Point defects in crystals that contain aluminium: gap between filled and empty levels and maximum shift of a host atom

For 8 point defects in crystals that contain aluminium, we worked out the gap between filled and empty levels and maximum shift of a host atom. The method was PBEsol, and the program was VASP 6.6.1. The table shows the values.

```
crystal     crystal structure                                                                   defect  gap between filled and empty levels (eV)  max. shift of a host atom (Å)
Sc2AlGaN4                P3m1                               N vacancy (next to 4 Sc), cell of 31 atoms                                      0.00                          0.120
Al2PN                     R3m                         P-on-Al antisite (4-fold site), cell of 28 atoms                                      0.00                          0.218
AlGa2InSb4                 Cm                        Al-on-Ga antisite (site 1 of 2), cell of 32 atoms                                      0.00                          0.018
AlGa5As2N4               P3m1                                        Al interstitial, cell of 37 atoms                                      0.00                          1.794
Al3In2As5                 R3m                        As-on-Al antisite (site 3 of 3), cell of 30 atoms                                      0.27                          0.160
Al4SbAs2P                Pmm2                                       P-on-Sb antisite, cell of 32 atoms                                      0.87                          0.210
Al2In2AsP3                 Pm               Al-on-In antisite (next to 1 As and 3 P), cell of 32 atoms                                      0.98                          0.141
AlP                      Imm2  O interstitial, −1% biaxial strain in the (110) plane, cell of 33 atoms                                      1.21                          0.455
```

We see no clear link between the gap between filled and empty levels and the maximum shift of a host atom here. The 4 crystals that contain phosphorus have a mean gap between filled and empty levels of 0.77 eV. For the rest, the mean is 0.07 eV.